The mean nearest-neighbour distance, density and density of states near the Fermi level of crystals that contain germanium

Below are 8 crystals that contain germanium. For each, the mean nearest-neighbour distance, density and density of states near the Fermi level were calculated. The calculations used rev-vdW-DF2 in VASP.

```
crystal            mean nearest-neighbour distance (Å)  density (g/cm³)  DOS within 0.2 eV of the Fermi level (states/eV per atom)
Tl4GeC2 (R3m)                                    2.531             9.40                                                       0.39
TiVSi2Ge2 (F222)                                 2.559             5.77                                                       0.38
Si3Ge2PbC2 (R3m)                                 2.163             5.75                                                       0.19
MgTiGe2Te5 (P3m1)                                2.811             5.72                                                       0.41
SiGe4Sn3 (P-43m)                                 2.550             5.08                                                       0.04
Si3Ge2Sn2C3 (R3m)                                2.077             4.94                                                       0.15
Si4Ge2SnC3 (P3m1)                                2.101             4.59                                                       0.22
ZnAl2GeO6 (P-6m2)                                1.862             4.52                                                       0.08
```

In mean nearest-neighbour distance, MgTiGe2Te5 leads the table with 2.811 Å. ZnAl2GeO6 comes last with 1.862 Å. In most pairs of crystals, the one with the larger mean nearest-neighbour distance also has the higher density. Check MgTiGe2Te5 and Tl4GeC2 for yourself. MgTiGe2Te5 has the larger mean nearest-neighbour distance (2.811 Å, against 2.531 Å for Tl4GeC2), yet its density (5.72 g/cm³) is lower than that of Tl4GeC2 (9.40 g/cm³). Tl4GeC2 and TiVSi2Ge2 have nearly the same mean nearest-neighbour distance, 2.531 Å and 2.559 Å. Their density differs clearly, 9.40 g/cm³ against 5.77 g/cm³.